Shear modulus, maximum zone-centre phonon frequency without LO shift and Poisson's ratio of crystals that contain cadmium

This table covers 10 crystals that contain cadmium. Its columns give the shear modulus, maximum zone-centre phonon frequency without LO shift and Poisson's ratio. The numbers come from PET-MAD-S 1.6 calculations run in UPET 0.3.1.

\begin{tabular}{lrrrr}
\hline
crystal & structure & shear modulus (GPa) & max. phonon at Γ, no LO shift (cm⁻¹) & Poisson's ratio \\
\hline
CdPbP2 & R3m & 21.3 & 287.1 & 0.32 \\
CdS2 & Pa-3 & 27.1 & 483.9 & 0.31 \\
Zn4CdTeSe4 & R3m & 24.2 & 233.0 & 0.30 \\
Na2CdGe & F-43m & 17.9 & 194.0 & 0.27 \\
CdGeCS & Pmm2 & 38.6 & 709.5 & 0.32 \\
Zn3Cd4Te7 & Imm2 & 16.8 & 185.4 & 0.32 \\
CdSnN2 & R3m & 41.2 & 677.1 & 0.34 \\
Cd2TeSe & P-4m2 & 13.6 & 159.8 & 0.35 \\
Zn3CdHgSe5 & Imm2 & 22.6 & 226.1 & 0.32 \\
ZnGa4CdSe8 & C2 & 23.5 & 262.9 & 0.25 \\
\hline
\end{tabular}

Which crystal has the highest maximum zone-centre phonon frequency without LO shift? The answer is CdGeCS, with 709.5 cm⁻¹. The lowest maximum zone-centre phonon frequency without LO shift is found for Cd2TeSe, with 159.8 cm⁻¹. A pattern appears when we sort by maximum zone-centre phonon frequency without LO shift. As the maximum zone-centre phonon frequency without LO shift becomes higher, the shear modulus mostly becomes higher. Some crystals may break the pattern. Not every crystal follows this trend. Compare CdPbP2 with Zn4CdTeSe4. CdPbP2 has the higher maximum zone-centre phonon frequency without LO shift of the two, 287.1 cm⁻¹ against 233.0 cm⁻¹. Yet its shear modulus is lower, 21.3 GPa against 24.2 GPa. Some crystals contain tellurium. There are 3 of them. On average, their maximum zone-centre phonon frequency without LO shift is 192.7 cm⁻¹. For the others, the average is 405.8 cm⁻¹.

Keep one limit in mind. These calculations do not show whether all of these crystals can be made. Some are known only on paper.